Listed below are the maximum shift of a host atom, defect formation energy, maximum gap near the Fermi level and outward shift of the neighbours of 7 point defects in crystals that contain lead. All values were calculated at the r2SCAN level, with VASP used throughout.

```json
[
  {"crystal": "PbHBrO", "crystal structure": "Pnma", "defect": "Pb-on-Br antisite, cell of 32 atoms", "max. shift of a host atom (Å)": 0.145, "defect formation energy (eV)": 4.328, "max. gap near the Fermi level (eV)": 1.359, "mean outward shift of neighbours (Å)": 0.11},
  {"crystal": "PbBi2Se4", "crystal structure": "–", "defect": "Bi vacancy, sheet, cell of 27 atoms", "max. shift of a host atom (Å)": 1.048, "defect formation energy (eV)": 2.665, "max. gap near the Fermi level (eV)": 1.224, "mean outward shift of neighbours (Å)": 0.29},
  {"crystal": "CdPb4Te4S", "crystal structure": "R3m", "defect": "Te-on-Pb antisite (site 2 of 4), cell of 30 atoms", "max. shift of a host atom (Å)": 0.610, "defect formation energy (eV)": 2.019, "max. gap near the Fermi level (eV)": 0.634, "mean outward shift of neighbours (Å)": -0.01},
  {"crystal": "PbS", "crystal structure": "rock salt", "defect": "S-on-Pb antisite, cell of 32 atoms", "max. shift of a host atom (Å)": 0.281, "defect formation energy (eV)": 1.761, "max. gap near the Fermi level (eV)": 0.310, "mean outward shift of neighbours (Å)": 0.04},
  {"crystal": "Pb4Te2SeS", "crystal structure": "Pmm2", "defect": "S-on-Se antisite, cell of 32 atoms", "max. shift of a host atom (Å)": 0.069, "defect formation energy (eV)": 0.099, "max. gap near the Fermi level (eV)": 0.691, "mean outward shift of neighbours (Å)": -0.05},
  {"crystal": "Pb2SeS", "crystal structure": "P4/mmm", "defect": "Se-on-S antisite, cell of 32 atoms", "max. shift of a host atom (Å)": 0.050, "defect formation energy (eV)": -0.056, "max. gap near the Fermi level (eV)": 0.530, "mean outward shift of neighbours (Å)": 0.05},
  {"crystal": "Pb4Se3S", "crystal structure": "P4/mmm", "defect": "Se-on-S antisite, cell of 32 atoms", "max. shift of a host atom (Å)": 0.061, "defect formation energy (eV)": -0.070, "max. gap near the Fermi level (eV)": 0.585, "mean outward shift of neighbours (Å)": 0.05}
]
```

Of all entries, the Pb-on-Br antisite in PbHBrO has the largest maximum gap near the Fermi level and the S-on-Pb antisite in PbS the smallest, with 1.359 eV and 0.310 eV respectively. The maximum gap near the Fermi level and the defect formation energy are found to rise together in most cases. The Se-on-S antisite in Pb4Se3S goes against this: its maximum gap near the Fermi level is larger than that of the S-on-Pb antisite in PbS (0.585 eV against 0.310 eV), yet its defect formation energy is lower (-0.070 eV against 1.761 eV). Neutral defects are considered, with energies referred to exchange of atoms with the pure elements.